For each of the 11 films with (10-10) faces below, the electron affinity, ionisation energy and band gap were calculated with PBE, using CP2K. The geometries come from an earlier relaxation with PBEsol.

```
crystal            crystal structure                    film  electron affinity (eV)  ionisation energy (eV)  band gap (eV)
LuF3(10-10)                    P-3m1                  10.1 Å                    2.16                   8.726            6.6
MgO(10-10)                  wurtzite                   5.7 Å                    2.57                   5.369            2.8
ScGa2N3(10-10)                     –  8 Å, Sc at the surface                    2.14                   3.595            1.5
PtTe2(10-10)               CdI2 type                   3.5 Å                    3.90                   4.330            0.4
BaSr2O3(10-10)                 P-3m1                   6.4 Å                    0.80                   1.274            0.5
SiC(10-10)                  wurtzite         8.0 Å, H-capped                    1.91                   4.993            3.1
ZnS(10-10)                  wurtzite                  13.1 Å                    3.64                   5.958            2.3
BN(10-10)                   wurtzite                  11.0 Å                    2.68                   6.530            3.8
CuCl(10-10)                 wurtzite                  12.9 Å                    4.16                   5.245            1.1
AlF3(10-10)                     R-3c                   7.1 Å                    3.78                   9.815            6.0
Cs3RbI2Br2(10-10)               R-3m                   4.5 Å                    2.46                   2.926            0.5
```

On the whole, the ionisation energy tends to be higher where the band gap is larger. SiC(10-10) does not follow this pattern: its band gap is larger than that of ZnS(10-10) (3.1 eV against 2.3 eV), yet its ionisation energy is lower (4.993 eV against 5.958 eV).